Calculated values of elastic constant C12, longitudinal speed of sound and Poisson's ratio for a set of crystals of space group Pm-3m

Here you will find 17 crystals of space group Pm-3m together with their elastic constant C12, longitudinal speed of sound and Poisson's ratio. Every value comes from an r2SCAN calculation run in VASP.

| crystal | C12 (GPa) | longitudinal speed of sound (km/s) | Poisson's ratio |
|---|---|---|---|
| MgSn3S4 | 19.4 | 4.9 | 0.26 |
| HfCr3N4 | 109.7 | 7.9 | 0.21 |
| Sn3PbSe4 | 14.1 | 3.8 | 0.26 |
| Nb4CN3 | 155.7 | 8.1 | 0.29 |
| Si | 60.4 | 7.0 | 0.37 |
| NbO | 108.1 | 8.1 | 0.25 |
| Ti3TaC4 | 143.8 | 8.7 | 0.21 |
| Y3TlC | 32.6 | 5.1 | 0.17 |
| Sc3AlC | 41.5 | 8.5 | 0.17 |
| Ca3GeN | 36.9 | 6.1 | 0.22 |
| Mg3CuO4 | 116.7 | 8.6 | 0.24 |
| Sc3AlGe | 7.1 | 6.3 | 0.22 |
| K3SF | 8.9 | 4.8 | 0.26 |
| AlIn3N4 | 147.2 | 6.9 | 0.25 |
| Ti4C3N | 134.3 | 10.5 | 0.20 |
| Sc3AlSi | 7.4 | 6.9 | 0.22 |
| Ba3PbO | 22.4 | 3.4 | 0.22 |

Of all entries, Sc3AlGe has the lowest elastic constant C12 and Nb4CN3 the highest, at 7.1 GPa and 155.7 GPa respectively. As a rule of thumb for this set, the higher the elastic constant C12, the higher the longitudinal speed of sound, with some exceptions. One exception is AlIn3N4. Its elastic constant C12 is higher than that of Sc3AlC (147.2 GPa against 41.5 GPa), yet its longitudinal speed of sound is lower (6.9 km/s against 8.5 km/s). Ba3PbO and Sc3AlGe also go against the tendency: Ba3PbO has the higher elastic constant C12 of the two (22.4 GPa against 7.1 GPa), yet its longitudinal speed of sound is lower (3.4 km/s against 6.3 km/s). Of the crystals in the table, 5 contain nitrogen. Their mean elastic constant C12 is 116.8 GPa, while the rest average 48.5 GPa. The elastic constant C12 decreases step by step through Sc3AlC 41.5 GPa, Sc3AlSi 7.4 GPa, Sc3AlGe 7.1 GPa, a series in which only one element changes, down a single group.